Computed Poisson's ratio and shear modulus across crystals that contain sodium

Here we compare Poisson's ratio and shear modulus for 14 crystals that contain sodium. The values come from calculations with r2SCAN, run in the unnamed plane-wave code. The mean atomic mass is not a calculated result. It follows from the formula.

| crystal | structure | Poisson's ratio | shear modulus (GPa) | mean atomic mass (u) |
|---|---|---|---|---|
| NaBiSe2 | R-3m | 0.2432 | 23.8 | 97.5 |
| NaGaTe2 | I4/mcm | 0.3627 | 7.3 | 87.0 |
| NaSbSe2 | R-3m | 0.2430 | 24.8 | 75.7 |
| Ba3Na3BiP2 | P-6 | 0.2381 | 20.0 | 83.5 |
| NaNbO3 | cubic perovskite | 0.2629 | 112.2 | 32.8 |
| NaH3SO5 | Cc | 0.2924 | 13.7 | 13.8 |
| Na2PdC2 | P-3m1 | 0.3096 | 21.5 | 35.3 |
| Ba2NaCu2AgO4 | P-1 | 0.3565 | 14.6 | 59.7 |
| NaHgP | P6_3mc | 0.3122 | 14.1 | 84.9 |
| BaNa4SrCd2Sb4 | Pm | 0.2865 | 15.3 | 85.7 |
| NaLiAl2O4 | C222_1 | 0.2810 | 46.1 | 18.5 |
| Na3P | ReO3 type | 0.2956 | 6.8 | 25.0 |
| NaMgBi | P4/nmm | 0.2522 | 15.7 | 85.4 |
| NaScZn4P4 | P2/m | 0.2311 | 50.5 | 45.3 |

The highest shear modulus belongs to NaNbO3 (112.2 GPa). The lowest shear modulus belongs to Na3P (6.8 GPa). Look at shear modulus and Poisson's ratio side by side. A higher shear modulus usually comes with a lower Poisson's ratio. Take NaNbO3 and Ba3Na3BiP2. NaNbO3 has the higher shear modulus, 112.2 GPa against 20.0 GPa. But its Poisson's ratio is higher, 0.2629 against 0.2381. A mean shear modulus of 46.6 GPa holds for the 4 crystals that contain oxygen. The remaining crystals average 20.0 GPa.